### Computed band gaps for crystals of four elements

Calculations with LDA in Quantum ESPRESSO provided the band gaps of 8 crystals of four elements, which are listed in the table below. Structural relaxation preceded these calculations and was performed with rVV10. The mean atomic mass requires no calculation, since it is determined by the formula alone.

```
crystal     structure  mean atomic mass (u)  band gap (eV)
As2TeH4C       P2_1/c                 36.69           1.13
HfVSe2S2         P3m1                 75.25           0.00
HfVSe2S2        P-3m1                 75.25           0.00
WMoSeS3          P3m1                 75.82           0.46
ScGe2SbSe5       P3m1                 78.54           0.59
PtSnSe2S2        P3m1                 89.31           0.00
Re2TeSeS2        P3m1                107.19           0.00
MgPbTeSe          R3m                109.52           1.18
```

Averaged over the 5 crystals that contain sulfur, the band gap is 0.09 eV. For the remaining crystals the mean is 0.97 eV. Knowing the band gap of a crystal in this table gives no clear indication of its mean atomic mass. Measured band gaps are usually larger than those calculated with LDA.